### Calculated net spin moment per atom and band gap on the k-point mesh of crystals of three elements

We calculate the net spin moment per atom and band gap on the k-point mesh of 6 crystals of three elements. We use r2SCAN and run the calculations in VASP 6.6.1. The table below shows the results. The crystal structures come from an earlier relaxation with PBE+U. Gaps under 0.1 eV are given as zero.

| crystal | structure | net moment per atom (μB) | gap on the k-point mesh (eV) |
|---|---|---|---|
| Cd4Fe6O13 | Fmm2 | 0.000 | 1.5 |
| Mg4Fe2O7 | Cmce | 0.000 | 1.5 |
| BaVF5 | Pmma | 0.286 | 1.0 |
| K6NiO4 | P6_3mc | 0.182 | 0.7 |
| VCr3F12 | I4/mmm | 0.312 | 0.5 |
| Co2Ru2O7 | Fd-3m | 1.027 | 0.0 |

The table shows a trend. The net spin moment per atom is usually smaller in crystals whose band gap on the k-point mesh is larger. An exception is BaVF5 against K6NiO4: BaVF5 has the larger band gap on the k-point mesh of the two (1.0 eV against 0.7 eV), yet its net spin moment per atom of 0.286 μB is larger than that of K6NiO4 (0.182 μB).